**Mean nearest-neighbour distance, formation energy and density across a set of crystals that contain cobalt**

We have now calculated the mean nearest-neighbour distance, formation energy and density for 9 crystals that contain cobalt, using MACE-MPA-0 in MACE 0.3.16, and the results are collected in the table.

```
crystal,structure,mean nearest-neighbour distance (Å),formation energy (eV/atom),density (g/cm³)
CoRu3Si8,Pm-3m,2.369,-0.3230,5.6
LuCo3B2,P6/mmm,2.202,-0.5341,9.7
NbCo2,CdI2 type,2.544,0.2751,8.5
Co2Cu,P-6m2,2.469,0.0835,8.9
CoPtSiGe,Pmn2_1,2.374,-0.4665,10.3
Co5W,Pmmm,2.459,0.0830,11.4
NbAl2Co,I-4m2,2.704,-0.2373,5.8
CoNiW2,P4/mmm,2.558,0.2185,15.0
TiCo6Ge6,P6/mmm,2.434,-0.2981,8.1
```

Of the crystals in the table, NbAl2Co has the largest mean nearest-neighbour distance, at 2.704 Å, and LuCo3B2 the smallest, at 2.202 Å. As a rough rule here, the larger the mean nearest-neighbour distance, the higher the formation energy. Compare NbAl2Co with NbCo2. The mean nearest-neighbour distance is larger for NbAl2Co (2.704 Å against 2.544 Å), but the formation energy of NbAl2Co is lower (-0.2373 eV/atom against 0.2751 eV/atom).